Density and volume per atom in a set of crystals of space group Cmce that contain oxygen

To get a feel for how such data can be read, we start from a table of 10 crystals of space group Cmce that contain oxygen. Their density and volume per atom were calculated with SevenNet-l3i5 in SevenNet. We should keep in mind that the mean atomic mass is fixed by the formula and is therefore not a calculated result.

| crystal | mean atomic mass (u) | density (g/cm³) | volume per atom (Å³) |
|---|---|---|---|
| LaSO | 62 | 5.3 | 19.7 |
| Ba4Ti3O10 | 50 | 5.8 | 14.4 |
| Sr2SnO4 | 51 | 5.5 | 15.4 |
| La2ZnO4 | 58 | 6.7 | 14.4 |
| La2PdO4 | 64 | 7.0 | 15.3 |
| La2CuO4 | 58 | 6.9 | 14.0 |
| LaSeO | 78 | 6.1 | 21.1 |
| Ba4SO3 | 79 | 5.3 | 24.8 |
| La2NiO4 | 57 | 6.8 | 13.9 |
| LaTeO | 94 | 6.6 | 23.7 |

Reading down the column, we find that the volume per atom is largest for Ba4SO3, at 24.8 Å³, and smallest for La2NiO4, at 13.9 Å³. There is a clear trend between the mean atomic mass and the volume per atom. On the whole, the crystals with a higher mean atomic mass also show a larger volume per atom. The comparison of La2ZnO4 with Sr2SnO4 goes against the trend. Although La2ZnO4 has the higher mean atomic mass of the two, 58 u rather than 51 u, its volume per atom is smaller: 14.4 Å³ against 15.4 Å³. Likewise, La2NiO4 and Ba4Ti3O10 do not follow the pattern. With 57 u, La2NiO4 has the higher mean atomic mass, compared with 50 u for Ba4Ti3O10, and yet the volume per atom of La2NiO4, which is 13.9 Å³, is smaller than that of Ba4Ti3O10, which is 14.4 Å³. A clean comparison is possible when only one element changes, moving down a group of the periodic table. In the series LaSO 19.7 Å³, LaSeO 21.1 Å³, LaTeO 23.7 Å³, the volume per atom rises at every step.